# Crystals of space group Amm2 that contain arsenic: lattice parameter a, longitudinal speed of sound, lattice parameter b and Poisson's ratio

Here are lattice parameter a, longitudinal speed of sound, lattice parameter b and Poisson's ratio for 11 crystals of space group Amm2 that contain arsenic. None of these are measured. They were calculated with PBE in VASP.

| crystal | a (Å) | longitudinal speed of sound (km/s) | b (Å) | Poisson's ratio |
|---|---|---|---|---|
| Ga4SbAsP2 | 4.0572 | 4.9 | 8.13 | 0.23 |
| Al2Ga2SbAs2P | 4.1060 | 5.2 | 8.22 | 0.24 |
| Ga3InSb2As2 | 4.3013 | 4.1 | 8.64 | 0.25 |
| Al4As3P | 4.0143 | 6.2 | 8.03 | 0.25 |
| Al4SbAsP2 | 4.0580 | 6.1 | 8.12 | 0.26 |
| Al4AsP3 | 3.9319 | 7.2 | 7.87 | 0.26 |
| Na4Ag2SbAs | 5.7505 | 3.3 | 9.13 | 0.27 |
| In4SbAsP2 | 4.3687 | 4.1 | 8.75 | 0.28 |
| K4Ag2AsP | 6.0986 | 3.3 | 10.04 | 0.29 |
| Na4Au2SbAs | 5.8809 | 2.8 | 9.16 | 0.29 |
| K4Ag2SbAs | 6.2727 | 2.9 | 10.38 | 0.29 |

Crystals with a larger lattice parameter a mostly have a higher Poisson's ratio as well. Al2Ga2SbAs2P and Al4AsP3 are one exception. The lattice parameter a of Al2Ga2SbAs2P is larger (4.1060 Å against 3.9319 Å). But its Poisson's ratio is lower (0.24 against 0.26). Compare also Ga3InSb2As2 with Al4SbAsP2. The lattice parameter a is larger for Ga3InSb2As2 (4.3013 Å) than for Al4SbAsP2 (4.0580 Å). The Poisson's ratio of Ga3InSb2As2 (0.25) is nevertheless lower than that of Al4SbAsP2 (0.26). Consider Al4SbAsP2 0.26, Ga4SbAsP2 0.23, In4SbAsP2 0.28. Here the Poisson's ratio changes direction along the group. Group the crystals. 3 of them contain gallium, with a mean Poisson's ratio of 0.24. The others give a mean of 0.27.